Calculations with PET-MAD-S 1.6 in UPET 0.3.1 provide the volume per atom and density of 9 crystals of space group Immm that contain chlorine, which are given in the table below. The mean atomic mass follows from the formula and is therefore not a calculated result.

| crystal | volume per atom (Å³) | density (g/cm³) | mean atomic mass (u) |
|---|---|---|---|
| Na3ClF2 | 15.560 | 2.5 | 23.74 |
| Li3BrCl2 | 18.008 | 2.6 | 28.60 |
| Li4AgBr2Cl3 | 19.453 | 3.4 | 40.18 |
| Na3BrCl2 | 23.421 | 2.6 | 36.63 |
| Na4AgBr2Cl3 | 23.559 | 3.3 | 46.60 |
| K3Na2Cl5 | 27.426 | 2.1 | 34.05 |
| Rb2CdICl3 | 36.336 | 3.4 | 73.80 |
| Rb2CdI3Cl | 40.969 | 4.1 | 99.93 |
| Cs3BrCl2 | 44.653 | 3.4 | 91.59 |

Of the crystals listed, Rb2CdI3Cl has the highest density, 4.1 g/cm³, and K3Na2Cl5 the lowest, 2.1 g/cm³. A tendency can be seen in the table: a higher density mostly comes with a higher mean atomic mass. Compare Na3ClF2 with K3Na2Cl5. The density is higher for Na3ClF2 (2.5 g/cm³, against 2.1 g/cm³), while the mean atomic mass of Na3ClF2 is lower (23.74 u, against 34.05 u). That K3Na2Cl5 is less dense than Na3ClF2, even with heavier atoms, follows from the greater room its atoms take up: the volume per atom is 27.426 Å³ for K3Na2Cl5 and 15.560 Å³ for Na3ClF2. Of the crystals in the table, 4 contain sodium. Their mean density is 2.6 g/cm³, and that of the others 3.4 g/cm³. Calculations such as these say nothing about whether each crystal can be made, and some of the crystals exist only on paper.